Computed maximum atomic spin moments of crystals of two elements

The table below lists the maximum atomic spin moments of 7 crystals of two elements, calculated with LDA+U in FLEUR MaX-R8.1. These values refer to structures relaxed beforehand with rev-vdW-DF2. The mean atomic mass follows from the formula alone and was not calculated.

\begin{tabular}{lrr}
\hline
crystal & max. spin moment of an atom (μB) & mean atomic mass (u) \\
\hline
MnCl2 (C2/m) & 4.615 & 41.95 \\
MnCl2 (fluorite) & 4.606 & 41.95 \\
MnCl2 (R-3m) & 4.599 & 41.95 \\
MnCl2 (CdI2 type) & 4.561 & 41.95 \\
CoCl2 (C2/m) & 2.653 & 43.28 \\
CoCl2 (R-3m) & 2.642 & 43.28 \\
NiCl2 (R-3m) & 1.640 & 43.20 \\
\hline
\end{tabular}

Crystals with a larger maximum atomic spin moment tend to have a lower mean atomic mass, although the trend is not strict. One departure from the trend: CoCl2 (C2/m) has a larger maximum atomic spin moment than NiCl2 (2.653 μB versus 1.640 μB), while its mean atomic mass is higher (43.28 u versus 43.20 u). The maximum atomic spin moment ranges from 1.640 μB for NiCl2 to 4.615 μB for MnCl2 (C2/m). Averaged over the 4 crystals that contain manganese, the maximum atomic spin moment is 4.595 μB. For the rest of the table the mean is 2.312 μB.